This table covers 8 crystals of space group Pmn2_1 that contain tin. For each, the Poisson's ratio, Debye temperature and density were computed with MACE-MPA-0. MACE was used.

| crystal | Poisson's ratio | elastic Debye temperature (K) | density (g/cm³) |
|---|---|---|---|
| Li2ZnSnS4 | 0.29 | 295.96 | 3.1 |
| NiCuAgSn | 0.39 | 218.39 | 9.4 |
| WSnO5 | 0.33 | 422.80 | 6.3 |
| AgAuPdSn | 0.41 | 154.39 | 12.0 |
| CuAg2Sn | 0.39 | 177.83 | 9.3 |
| NiCuAuSn | 0.39 | 208.65 | 11.8 |
| NiCuPdSn | 0.36 | 282.07 | 9.9 |
| ZrSiSnC | 0.31 | 326.05 | 6.2 |

At the top of the range in Debye temperature stands WSnO5, with 422.80 K. At the bottom stands AgAuPdSn, with 154.39 K. Crystals with a higher Debye temperature mostly have a lower Poisson's ratio. This is a tendency, not a strict rule.

One exception is WSnO5 compared with Li2ZnSnS4: WSnO5 has the higher Debye temperature of the two (422.80 K against 295.96 K), yet its Poisson's ratio is higher (0.33 against 0.29). The crystals that contain silver number 3. A mean Debye temperature of 183.54 K is found for them, against 307.11 K for the rest.